**Calculated electronic permittivity and minimum direct gap for crystals that contain oxygen**

Here we list electronic permittivity and minimum direct gap for 9 crystals that contain oxygen. The calculations used AM05 and were run in VASP 6.6.1. The structures used here come from an earlier relaxation with r2SCAN.

| crystal | electronic relative permittivity | minimum direct gap (eV) |
|---|---|---|
| WSnO5 (Cc) | 5.74 | 1.565 |
| LiNbO2 (P6_3/mmc) | 8.51 | 1.618 |
| SrCaTi2O6 (I-42m) | 6.43 | 2.145 |
| Ba2CuO2F (R-3m) | 3.63 | 2.318 |
| RbKNb2O6 (R3m) | 5.31 | 2.451 |
| KLiNb2O6 (R3m) | 5.16 | 2.567 |
| CsKNb2O6 (R3m) | 5.01 | 2.827 |
| Ba2SnO4 (I4/mmm) | 4.26 | 3.156 |
| SeO2 (P2_12_12_1) | 3.98 | 3.436 |

Among these crystals, the minimum direct gap of SeO2 is largest, at 3.436 eV. The minimum direct gap of WSnO5 is smallest, at 1.565 eV. Sorting by minimum direct gap roughly reverses the order by electronic permittivity. Crystals with a larger minimum direct gap mostly have a lower electronic permittivity. One exception is CsKNb2O6. It has a larger minimum direct gap than Ba2CuO2F (2.827 eV against 2.318 eV), but its electronic permittivity is higher (5.01 against 3.63).